The table below lists 11 crystals of space group I4_1/amd that contain oxygen with their minimum optical phonon frequency and linear thermal expansion coefficient at 300 K. All of these values come from PET-OMAD-S calculations run in UPET.

\begin{tabular}{lrr}
\hline
crystal & min. optical phonon at Γ (cm⁻¹) & linear thermal expansion at 300 K (×10⁻⁶/K) \\
\hline
CaWO4 & 65.4 & 9 \\
LuVO4 & 89.0 & 1 \\
ScAsO4 & 96.7 & 5 \\
HfO2 & 108.2 & 3 \\
YPO4 & 109.9 & 5 \\
ZrTiO4 & 130.2 & 3 \\
SnSiO4 & 130.3 & 4 \\
LiInO2 & 137.5 & 4 \\
SnO2 & 141.8 & 4 \\
HfSiO4 & 145.6 & 3 \\
GeO2 & 191.3 & 5 \\
\hline
\end{tabular}

The linear thermal expansion coefficient at 300 K and the minimum optical phonon frequency seem unrelated for these crystals, at least in any way the table makes clear.